Listed are 8 films that contain silicon with their ionisation energy, minimum direct gap, electron affinity and mean nearest-neighbour distance, all calculated with HSE06 as implemented in the unnamed code.

```
crystal         crystal structure    film  ionisation energy (eV)  minimum direct gap (eV)  electron affinity (eV)  mean nearest-neighbour distance (Å)
SiO2(001)                  rutile   9.4 Å                   7.881                     4.52                    3.36                               1.7077
CdSiN2(010)                Pna2_1  16.7 Å                   6.196                     3.01                    3.51                               1.8467
Cu2SiS3(100)               Cmc2_1   5.4 Å                   5.975                     3.16                    3.25                               2.1591
CdAg2SiS4(100)              I-42m   8.3 Å                   6.379                     1.18                    5.26                               2.2403
SrCu2SiS4(100)              I-42m   9.2 Å                   5.711                     2.52                    3.19                               2.2823
Cd2SiSnP4(100)                I-4   8.6 Å                   5.365                     1.55                    3.92                               2.3624
Ag2SiTe3(010)              Cmc2_1   7.6 Å                   5.671                     1.86                    3.82                               2.5558
Sr3SiO(001)                  Pnma  10.6 Å                   1.989                     0.46                    1.53                               2.6317
```

The mean nearest-neighbour distance tends to run against the ionisation energy: a higher ionisation energy usually comes with a smaller mean nearest-neighbour distance. Compare CdAg2SiS4(100) with CdSiN2(010): the ionisation energy is 6.379 eV against 6.196 eV, while the mean nearest-neighbour distance is 2.2403 Å against 1.8467 Å, so the mean nearest-neighbour distance of CdAg2SiS4(100) is larger despite its higher ionisation energy. The ionisation energy ranges from 1.989 eV for Sr3SiO(001) to 7.881 eV for SiO2(001).